The table below lists formation energy, density and lattice parameter a for 6 crystals of space group Pn-3m that contain antimony. All values were calculated with PBEsol in VASP.

```
crystal  formation energy (eV/atom)  density (g/cm³)   a (Å)
Cu3Sb2                       0.2851              7.0  5.8954
Hg3Sb2                       0.2120              9.1  6.7559
Sn3Sb2                       0.2007              5.7  7.0575
Zn3Sb2                       0.1736              6.0  6.2462
Cd3Sb2                       0.1504              6.4  6.7052
Mg3Sb2                      −0.2405              3.6  6.6097
```

For density, Hg3Sb2 is at the top with 9.1 g/cm³. Mg3Sb2 is at the bottom with 3.6 g/cm³. Crystals with a higher density mostly have a higher formation energy as well. It is a tendency, not a strict rule. Against this, Cd3Sb2 has a higher density than Sn3Sb2 (6.4 g/cm³ against 5.7 g/cm³). Its formation energy, 0.1504 eV/atom, is lower than that of Sn3Sb2, 0.2007 eV/atom. In the series Zn3Sb2 6.0 g/cm³, Cd3Sb2 6.4 g/cm³, Hg3Sb2 9.1 g/cm³, one element moves down its group. Each step raises the density.